## Gap between filled and empty levels and defect formation energy of point defects in crystals that contain tungsten

Calculations with LDA in SIESTA give the gap between filled and empty levels and defect formation energy of the 8 point defects in crystals that contain tungsten shown in the table.

```
crystal   crystal structure                                     defect  gap between filled and empty levels (eV)  defect formation energy (eV)
WMoO4                 P-6m2               Mo vacancy, cell of 23 atoms                                      0.00                          7.01
NaInW2O8                 P2  O vacancy (site 4 of 4), cell of 23 atoms                                      1.81                          5.73
WMoSe4                P-6m2               Mo vacancy, cell of 23 atoms                                      0.00                          5.16
WMoSe2S2              P-6m2          Se interstitial, cell of 25 atoms                                      0.00                          4.17
WSeS                     Pm  S vacancy (site 2 of 4), cell of 23 atoms                                      0.56                          3.86
WS2                P6_3/mmc                S vacancy, cell of 23 atoms                                      0.29                          3.71
WMo3Te8                Pmm2          Mo interstitial, cell of 25 atoms                                      0.00                          3.00
HfWO5                  C2/m          Hf interstitial, cell of 29 atoms                                      0.00                         -3.77
```

Knowing the gap between filled and empty levels of a crystal in this table says little about its defect formation energy. At one end of the defect formation energy range stands the Mo vacancy in WMoO4 with 7.01 eV. At the other end stands the Hf interstitial in HfWO5 with -3.77 eV. The defects are neutral, and their energies refer to atoms exchanged with the pure elements.